The following table holds the surface energy and work function of 14 films that contain osmium. The values come from calculations in GPAW with PBEsol.

```
crystal	crystal structure	film	surface energy (J/m²)	work function (eV)
LuYAgOs(110)	F-43m	9.7 Å	1.42	3.64
OsSnS(100)	Pmn2_1	4.6 Å	1.57	4.37
Al4RuOs(110)	C2/m	11.8 Å	2.54	4.38
HfOs(110)	CsCl type	4.6 Å	2.59	4.40
OsMo(11-20)	WC type	5.5 Å	3.29	4.55
LuOs2Si2(100)	I4/mmm	6.2 Å	2.66	4.58
Ga3Os(001)	P4_2/mnm	10.1 Å	2.12	4.60
OsSbSe(001)	P2_1/c	5.9 Å	1.20	4.67
TaAlOs2(110)	Heusler	4.4 Å	2.92	4.72
TiOs(110)	CsCl type	13.0 Å	3.19	4.75
OsSe2(010)	Pnnm	8.9 Å	1.42	4.91
OsSi(001)	P2_13	7.1 Å	2.85	4.93
BeOs2Si(110)	Heusler	6.1 Å	2.79	5.09
OsO2(100)	rutile	6.7 Å	2.15	5.47
```

OsMo(11-20) shows the highest surface energy in the table, 3.29 J/m². The lowest surface energy, 1.20 J/m², belongs to OsSbSe(001). The table shows no clear relation between the surface energy and the work function.